# Crystals that contain oxygen: volume per atom, density and minimum direct gap

Calculated volume per atom, density and minimum direct gap are given for 6 crystals that contain oxygen. The calculations used PBE+D3(BJ) and were run in the unnamed code. The mean atomic mass is not a calculated quantity. It follows directly from the chemical formula.

| crystal | volume per atom (Å³) | mean atomic mass (u) | density (g/cm³) | minimum direct gap (eV) |
|---|---|---|---|---|
| SiO2 (CdI2 type) | 9.6 | 20.03 | 3.5 | 6.40 |
| CeO2 (CdI2 type) | 16.9 | 57.37 | 5.6 | 2.40 |
| Ba2HfO4 (I4/mmm) | 16.7 | 73.88 | 7.3 | 3.67 |
| Cs2O (P-3m1) | 34.2 | 93.94 | 4.6 | 1.49 |
| HfO2 (CdI2 type) | 14.2 | 70.16 | 8.2 | 4.87 |
| Rb2O (P-3m1) | 29.7 | 62.31 | 3.5 | 0.91 |

In general, the minimum direct gap is smaller where the volume per atom is larger. The relation is a tendency, not a rule. Cs2O and Rb2O do not follow this tendency. Cs2O has the larger volume per atom (34.2 Å³ against 29.7 Å³), but its minimum direct gap (1.49 eV) is larger than that of Rb2O (0.91 eV).